Calculated lattice parameter a and density of crystals of the CsCl type that contain cadmium

The following table gives the lattice parameter a and density of 6 crystals of the CsCl type that contain cadmium, as calculated in SevenNet with SevenNet-l3i5. The mean atomic mass in the table is not a result of the calculations. It follows directly from the formula.

| crystal | mean atomic mass (u) | a (Å) | density (g/cm³) |
|---|---|---|---|
| TmCd | 140.7 | 3.70 | 9.20 |
| NdCd | 128.3 | 3.87 | 7.38 |
| CdPd | 109.4 | 3.28 | 10.26 |
| SrCd | 100.0 | 4.08 | 4.89 |
| MnCd | 83.7 | 3.29 | 7.83 |
| ScCd | 78.7 | 3.55 | 5.85 |

In most cases, a higher density goes together with a smaller lattice parameter a. Comparing TmCd with MnCd shows an exception. The density of TmCd is higher (9.20 g/cm³ against 7.83 g/cm³), while its lattice parameter a is larger (3.70 Å against 3.29 Å). At the upper end of the lattice parameter a values is SrCd, with 4.08 Å. At the lower end is CdPd, with 3.28 Å.